The table brings together 16 single layers and their in-plane Young's modulus and mean nearest-neighbour distance, every figure the result of a calculation with MACE-MPA-0, run in MACE 0.3.16.

```
crystal    in-plane Young's modulus (N/m)  mean nearest-neighbour distance (Å)
Sb                                     26                                 2.89
ZrSnSe4                                48                                 2.72
GaBiTe2Se                              45                                 2.64
ZnIn2Se4                               65                                 2.59
ZrS2                                   71                                 2.58
WSe2                                  112                                 2.55
SiSe2                                  75                                 2.47
GeS                                    23                                 2.45
ZrVS4                                  67                                 2.43
PdSe2                                  56                                 2.43
P                                      55                                 2.24
NbO2                                  180                                 2.11
ZnSnO2                                 38                                 2.07
PtO2                                  116                                 2.06
IrO2                                   57                                 2.03
CuSnO2                                 47                                 2.03
```

For in-plane Young's modulus, NbO2 sits at the upper end of the table with 180 N/m and GeS at the lower end with 23 N/m. There is no obvious pattern linking the in-plane Young's modulus to the mean nearest-neighbour distance in this set.